The table lists the maximum gap near the Fermi level and distance to the site's neighbours of 16 point defects in crystals that contain selenium, calculated with PBEsol in the unnamed plane-wave code.

| crystal | crystal structure | defect | max. gap near the Fermi level (eV) | mean distance to neighbours (Å) |
|---|---|---|---|---|
| MoSe2 | – | 8.33% V, sheet | 1.496 | 2.4646 |
| Na2LiCuSe2 | P-6m2 | As-doped, cell of 54 atoms | 0.302 | 2.3374 |
| MgHgTeSe | R3m | Sb-doped, cell of 28 atoms | 0.348 | 2.7334 |
| Ga3Te2Se | – | 12.5% Sb, sheet | 1.344 | 2.6645 |
| MgSe | zinc blende | Mn-doped, cell of 54 atoms | 1.929 | 2.5100 |
| Ga2Se2S | Imm2 | As-doped, cell of 45 atoms | 1.327 | 2.4173 |
| HfSe2 | – | Sb-doped, sheet, cell of 36 atoms | 0.636 | 2.7912 |
| Zn2CdSe3 | P6_3mc | Li-doped, cell of 36 atoms | 0.868 | 2.5026 |
| K3NaSe2O8 | P-3m1 | V-doped, cell of 42 atoms | 3.728 | 1.7071 |
| InCuSiSe4 | I-4 | Al-doped, cell of 35 atoms | 1.038 | 2.4002 |
| Ga2TeSe2 | I4_1md | As-doped, cell of 30 atoms | 1.175 | 2.4335 |
| ZnCuAgSnSe4 | I-4 | Ge-doped, cell of 32 atoms | 0.217 | 2.4372 |
| BeCdHgSe3 | P3m1 | Li-doped, cell of 24 atoms | 0.306 | 2.5731 |
| Zn3Te2Se | I-4m2 | As-doped, cell of 30 atoms | 0.986 | 2.3850 |
| Zn5TeSe4 | I-4m2 | 10% Sb | 0.435 | 2.8960 |
| Al2SeS | – | Br-doped, sheet, cell of 32 atoms | 1.774 | 2.6206 |

The largest distance to the site's neighbours in the table belongs to Zn5TeSe4 with 10% Sb (2.8960 Å), the smallest to V-doped K3NaSe2O8 (1.7071 Å). Across the table, knowing the maximum gap near the Fermi level of a crystal says little about its distance to the site's neighbours.